What follows is a table of formation energy and mean nearest-neighbour distance for 12 crystals that contain vanadium, all of it calculated with LDA in VASP 6.6.1.

| crystal | formation energy (eV/atom) | mean nearest-neighbour distance (Å) |
|---|---|---|
| Hf2NbVO8 (Cmm2) | -3.38 | 1.98 |
| HfVO4 (P-4m2) | -3.18 | 1.97 |
| HfTiVN3 (P3m1) | -1.90 | 2.10 |
| VO (rock salt) | -1.88 | 2.05 |
| Ti2Nb2VN5 (R3m) | -1.73 | 2.09 |
| MgVN2 (P3m1) | -1.08 | 1.98 |
| TaV5Si2C4 (P-3m1) | -0.59 | 2.11 |
| VC (rock salt) | -0.53 | 2.05 |
| NbV4Si3 (I4/mcm) | -0.53 | 2.42 |
| NbV2B3 (I4/mmm) | -0.43 | 2.11 |
| Ta3VSi4 (Pmm2) | -0.33 | 2.57 |
| V3Ni (Pm-3n) | -0.17 | 2.35 |

The formation energy and the mean nearest-neighbour distance largely move in step: the higher the one, the larger the other, as a rule. The rule does not hold for MgVN2 compared with HfTiVN3. Its formation energy is higher (-1.08 eV/atom versus -1.90 eV/atom), but its mean nearest-neighbour distance is smaller (1.98 Å versus 2.10 Å). The 3 crystals that contain hafnium have a mean formation energy of -2.82 eV/atom, the others one of -0.81 eV/atom.